The following values of change in volume per atom and substitution energy were obtained by calculation for 10 bismuth-doped crystals that contain antimony. All calculations used PET-OMat-S+D3(BJ) as implemented in UPET.

```
crystal,crystal structure,defect,change in volume (%),substitution energy (eV)
Na3Sb,Cmcm,"Bi-doped, −1.2% biaxial strain in the (11-20) plane, cell of 32 atoms",0.3,0.3
Sb2Te2S,R3m,"Bi-doped, cell of 35 atoms",-0.5,1.0
Ga4SnSb2Se,I-42m,"Bi-doped, cell of 40 atoms",0.6,0.4
Sb2Te2Se,R-3m,"Bi-doped, cell of 35 atoms",0.5,-0.3
CaLiSb,P4/nmm,"Bi-doped, +1% biaxial strain in the (001) plane, cell of 24 atoms",0.5,0.4
Al2Ga4Sb5As,P3m1,"Bi-doped, cell of 48 atoms",0.4,0.5
Sb2AsS2,C2/m,"Bi-doped, cell of 30 atoms",2.4,0.3
AlGa2SbAs2,Cm,"Bi-doped, cell of 36 atoms",0.6,0.5
Sb2TeSe2,R-3m,"Bi-doped, cell of 35 atoms",-1.1,1.1
Sb2S3,Pnma,"Bi-doped, cell of 40 atoms",1.9,2.0
```

Among these crystals the substitution energy is highest for Bi-doped Sb2S3 (2.0 eV) and lowest for Bi-doped Sb2Te2Se (-0.3 eV). The values of the substitution energy and of the change in volume per atom appear unrelated in this table. Averaged over the 3 crystals that contain sulfur, the substitution energy is 1.1 eV, against 0.4 eV for the remaining crystals. The defects are neutral, and their energies refer to atoms exchanged with the pure elements.